## Computed work function, mean nearest-neighbour distance and density of states near the Fermi level, films with (110) faces

Given: the work function, mean nearest-neighbour distance and density of states near the Fermi level of 7 films with (110) faces, as calculated with PBEsol in Quantum ESPRESSO 7.5.

```
crystal          crystal structure                    film  work function (eV)  mean nearest-neighbour distance (Å)  DOS within 0.2 eV of the Fermi level (states/eV per atom)
Sn(110)                   I4_1/amd                  10.3 Å                 4.3                               2.9656                                                      0.621
NaLi4Ag2Pb(110)                  –  9 Å, Na at the surface                 2.8                               2.7423                                                      0.382
W5Mo2(110)                    C2/m                  12.9 Å                 4.6                               2.6408                                                      0.685
MnBe2Co(110)               Heusler                   7.4 Å                 5.0                               2.2678                                                      0.618
Li2AgPb(110)                     –  9 Å, Pb at the surface                 4.0                               2.7612                                                      0.386
FeCo2Ni(110)                P4/mmm                   6.9 Å                 4.7                               2.3891                                                      1.184
YSb(110)                 rock salt                   6.5 Å                 4.0                               3.0106                                                      0.452
```

Where the work function is larger, the density of states near the Fermi level tends to be higher as well. The tendency does not hold for MnBe2Co(110) against W5Mo2(110). With a work function of 5.0 eV against 4.6 eV, MnBe2Co(110) still has a density of states near the Fermi level of 0.618 states/eV per atom, which is lower than the 0.685 states/eV per atom of W5Mo2(110). The largest work function belongs to MnBe2Co(110), at 5.0 eV, and the smallest work function to NaLi4Ag2Pb(110), at 2.8 eV.